**Calculated distance to the site's neighbours and change in volume per atom of point defects in crystals that contain phosphorus**

The table below lists the distance to the site's neighbours and change in volume per atom of 12 point defects in crystals that contain phosphorus, and every value in it was calculated with PBE in VASP 6.6.1.

| crystal | crystal structure | defect | mean distance to neighbours (Å) | change in volume (%) |
|---|---|---|---|---|
| AlGa7P6N2 | R3m | 14.3% Zn | 2.01 | -1.12 |
| InB3Sb2P2 | Pm | 25% Se | 2.03 | -0.86 |
| Ga3As2P | P3m1 | N-doped, cell of 24 atoms | 2.11 | -3.84 |
| Al2Ga3As3P2 | Imm2 | 16.7% Fe | 2.36 | -0.97 |
| Ga2InSb2P | P3m1 | Ge-doped, cell of 24 atoms | 2.51 | -2.73 |
| Al2GaIn2P5 | Cm | Mg-doped, cell of 30 atoms | 2.52 | -0.51 |
| Ga2SbP | R3m | 12.5% S | 2.57 | 1.29 |
| GaInAsP | Pmm2 | Cd-doped, cell of 32 atoms | 2.59 | -0.26 |
| Ga3In3As2P4 | P3m1 | Sb-doped, cell of 36 atoms | 2.77 | 1.38 |
| BaSr2P2O8 | R-3m | Pb-doped, cell of 26 atoms | 2.79 | 0.95 |
| LiMgP | P-62m | 11.1% Te | 2.89 | 4.69 |
| BaPtP | P2_13 | Sr-doped, cell of 24 atoms | 3.68 | -0.85 |

Of all the crystals listed, Sr-doped BaPtP has the largest distance to the site's neighbours (3.68 Å) and AlGa7P6N2 with 14.3% Zn the smallest (2.01 Å). As a rule of thumb for this table, a larger change in volume per atom mostly comes with a larger distance to the site's neighbours, even if not every pair of crystals follows it.

Not every pair follows the trend, however. Ga2SbP with 12.5% S has a larger change in volume per atom than Sr-doped BaPtP, with 1.29 % compared with -0.85 %, but its distance to the site's neighbours of 2.57 Å is smaller than the 3.68 Å of Sr-doped BaPtP. Among the crystals listed, 8 contain gallium. Their distance to the site's neighbours averages 2.43 Å, compared with 2.85 Å for the others.